This table gives density and volume per atom for 19 crystals that contain zirconium. They were computed in SIESTA at the PBE level.

```
crystal              density (g/cm³)  volume per atom (Å³)
ZrNbCl6 (Fm-3m)                  2.8                  29.8
Zr3Si3N8 (Pm)                    4.1                  13.6
Ca2ZrTiO6 (I4/m)                 4.2                  12.4
SrCaZr2O6 (P4/mmm)               4.7                  14.4
ZrTiO4 (Cmmm)                    4.7                  11.9
Sr2ZrSnO6 (Fm-3m)                5.6                  14.4
ZrTi5N6 (C2/m)                   5.7                  10.1
Li2ZrWO6 (R3)                    5.8                  11.1
Zr3S (R-3c)                      5.8                  21.9
ZrB2 (P6/mmm)                    6.1                  10.3
ZrSn3C4 (P-43m)                  6.1                  16.9
Sr3ZrHf2O9 (P4/mmm)              6.6                  14.4
ZrNbCo4Si4 (C2/m)                6.6                  13.3
Zr3TaSi4 (Pm)                    6.9                  17.2
Zr2HfTiN4 (Cmmm)                 8.4                  11.5
ZrHfCo4SiGe3 (Amm2)              8.6                  14.5
Zr2HfN3 (P-3m1)                  9.3                  12.0
Zr3Cu4Pb2 (P-62m)                9.3                  18.7
ZrTaMn (Imma)                   10.4                  17.4
```

The density and the volume per atom show no clear relation in this table. Density is the mean atomic mass divided by the volume per atom. With mass in u and volume in Å³, multiplying by 1.6605 gives g/cm³.